## Crystals that contain titanium compared by density of states near the Fermi level, degree of spin polarisation near the Fermi level and maximum atomic spin moment

We calculate the density of states near the Fermi level, degree of spin polarisation near the Fermi level and maximum atomic spin moment of 14 crystals that contain titanium with PBEsol in GPAW and collect the values in the table below. The mean atomic mass does not come from the calculations. It follows from the formula.

```
crystal             DOS within 0.2 eV of the Fermi level (states/eV per atom)  degree of spin polarisation (%)  max. spin moment of an atom (μB)  mean atomic mass (u)
Ti3VO6 (Pm)                                                              0.45                             1.89                             0.228                 29.05
Ti3CrN4 (Pm-3m)                                                          0.39                             4.46                             2.108                 31.45
TiRuCN (P4/mmm)                                                          0.85                             6.32                             0.178                 43.74
Zr2Ti2VN5 (Imm2)                                                         0.51                             8.02                             0.421                 39.92
TiSnPbC (Pmm2)                                                           0.60                            13.81                             0.878                 96.45
BaTi2Sb2S (P4/mmm)                                                       0.92                            25.13                             0.519                 84.77
TiCo3C (Pm-3m)                                                           1.03                            35.92                             0.220                 47.34
LiTiCo6C2 (P4/mmm)                                                       0.64                            45.98                             0.521                 43.24
TiAl2Ru (Heusler)                                                        0.98                            54.52                             0.296                 50.73
LaTiAl2O6 (P-3m1)                                                        0.44                            83.61                             0.782                 33.67
TiFeSb2O6 (Pmm2)                                                         0.24                            83.90                             3.407                 44.32
BaTiCuH6 (F-43m)                                                         0.85                            87.27                             0.700                 28.31
LuTiAl2O6 (P4/mmm)                                                       0.29                            99.90                             0.882                 37.28
KZr2TiO6 (Amm2)                                                          0.45                            99.97                             0.762                 36.54
```

The density of states near the Fermi level peaks at 1.03 states/eV per atom for TiCo3C and bottoms out at 0.24 states/eV per atom for TiFeSb2O6. A higher density of states near the Fermi level tends to go with a smaller maximum atomic spin moment. Compare BaTiCuH6 with Ti3VO6: BaTiCuH6 has the higher density of states near the Fermi level (0.85 states/eV per atom versus 0.45 states/eV per atom) but the larger maximum atomic spin moment (0.700 μB versus 0.228 μB). TiAl2Ru and TiRuCN form one more exception. TiAl2Ru has the higher density of states near the Fermi level, 0.98 states/eV per atom against 0.85 states/eV per atom, but the maximum atomic spin moment of TiAl2Ru, at 0.296 μB, is larger than the 0.178 μB we find for TiRuCN. We split the table: the 5 crystals that contain oxygen average 0.37 states/eV per atom in density of states near the Fermi level, the others 0.75 states/eV per atom.